# Crystals of space group Pnnm: shear modulus, minimum optical phonon frequency, lattice parameter a and bulk modulus

Below are shear modulus, minimum optical phonon frequency, lattice parameter a and bulk modulus for 8 crystals of space group Pnnm, as obtained from calculations with SevenNet-0 in SevenNet.

```
crystal    shear modulus (GPa)  min. optical phonon at Γ (cm⁻¹)  a (Å)  bulk modulus (GPa)
CoB4                        74                             92.5  4.594               209.1
AlGaCu2O4                   58                             51.9  5.108               163.1
CuPdSn2                     21                             41.2  5.298                98.3
CoCuSn2                     28                             47.4  5.152                95.5
NiCuSn2                     18                             33.5  5.101                88.8
Ca3In2P4                    24                             38.7  6.478                52.5
Ca3In2Bi4                    9                             14.9  6.858                31.0
Ca3In2Sb4                    9                             11.8  6.837                31.0
```

A higher shear modulus mostly goes with a higher minimum optical phonon frequency in this table. The tendency does not hold for Ca3In2P4 compared with CuPdSn2. With shear modulus values of 24 GPa and 21 GPa, their minimum optical phonon frequencies are 38.7 cm⁻¹ and 41.2 cm⁻¹, so the minimum optical phonon frequency of Ca3In2P4 is lower. The highest minimum optical phonon frequency in the table belongs to CoB4 (92.5 cm⁻¹), the lowest to Ca3In2Sb4 (11.8 cm⁻¹). Of the crystals listed, 3 contain indium. Their mean minimum optical phonon frequency is 21.8 cm⁻¹, against 53.3 cm⁻¹ for the others.